Calculation record: density of states near the Fermi level and maximum atomic spin moment of point defects in crystals that contain manganese

The following table holds the density of states near the Fermi level and maximum atomic spin moment of 8 point defects in crystals that contain manganese. The values come from calculations in SIESTA 5.4.2 with vdW-DF-cx. Structural relaxation was done in advance, with PBEsol.

\begin{tabular}{lrrrr}
\hline
crystal & crystal structure & defect & DOS within 0.4 eV of the Fermi level (states/eV per atom) & max. spin moment of an atom (μB) \\
\hline
Mg2Mn3AlSe8 & R-3m & Ga-doped, cell of 28 atoms & 0.39 & 3.99 \\
MnB2 & P6/mmm & N interstitial, cell of 25 atoms & 0.46 & 2.05 \\
Mn2AlB2 & Cmmm & Cu-doped, cell of 25 atoms & 0.49 & 0.52 \\
Mn2SeS & C2/m & Br-doped, +3.6\% biaxial strain in the (11-20) plane, cell of 36 atoms & 0.60 & 4.15 \\
Sc2MnPt9 & P4/mmm & O interstitial, cell of 25 atoms & 0.67 & 3.79 \\
MnNiP & P-62m & 11.1\% Se & 0.68 & 2.33 \\
MnFe2Ni6Pt3 & Pmm2 & 16.7\% Li & 0.81 & 3.46 \\
MnFe3 & P4/mmm & Fe vacancy (next to 8 Fe), cell of 31 atoms & 1.32 & 2.03 \\
\hline
\end{tabular}

In the table, the density of states near the Fermi level of the Fe vacancy in MnFe3 (1.32 states/eV per atom) is the highest, and that of Ga-doped Mg2Mn3AlSe8 (0.39 states/eV per atom) the lowest. Ordering the crystals by maximum atomic spin moment gives no recognisable order in the density of states near the Fermi level. The maximum atomic spin moment of the N interstitial in MnB2, 2.05 μB, is close to that of the Fe vacancy in MnFe3, 2.03 μB. Their densities of states near the Fermi level differ clearly: 0.46 states/eV per atom against 1.32 states/eV per atom.